## Values of shear modulus, elastic constant C13 and density obtained for crystals that contain gallium

For 14 crystals that contain gallium, the shear modulus, elastic constant C13 and density were calculated with SevenNet-l3i5 using SevenNet 0.13.0, and the results are given in the following table.

```
crystal              shear modulus (GPa)  C13 (GPa)  density (g/cm³)
Lu6AlGaO12 (R-3)                    72.0        122            8.759
GaPd3BiS2 (R-3m)                    16.9         38            8.200
GaBiO3 (P6_3/mmc)                   44.8        134            7.825
GaIn2BiO6 (R3)                      50.4        103            7.537
Ga2CdGeN4 (I-4)                     77.1        134            6.250
Ga2CO (P-6m2)                       60.9        120            5.863
GaInAsN (R3m)                       26.6         42            5.806
Ga4BiSb3 (P-4m2)                    16.0         17            5.797
AlGaTeO6 (P-42_1m)                 107.6        127            5.706
GaBAsN (P3m1)                       38.7         48            5.372
GaTlCu2S4 (I-4)                     21.4         59            5.241
Ga5InAs6 (P31m)                     27.7         31            5.106
Y2AlGaN4 (P3m1)                     36.3        106            4.628
Al3Ga2In2P7 (I-4m2)                 38.0         53            3.536
```

The shear modulus ranged from 16.0 GPa for Ga4BiSb3 to 107.6 GPa for AlGaTeO6. On the whole, where the shear modulus was higher, the elastic constant C13 was higher too. Compared with GaBiO3, Lu6AlGaO12 had a higher shear modulus, 72.0 GPa against 44.8 GPa, and yet a lower elastic constant C13, 122 GPa against 134 GPa, contrary to the tendency.

Calculations of this type could not tell whether each of the crystals was possible to make, and a number of them existed only on paper.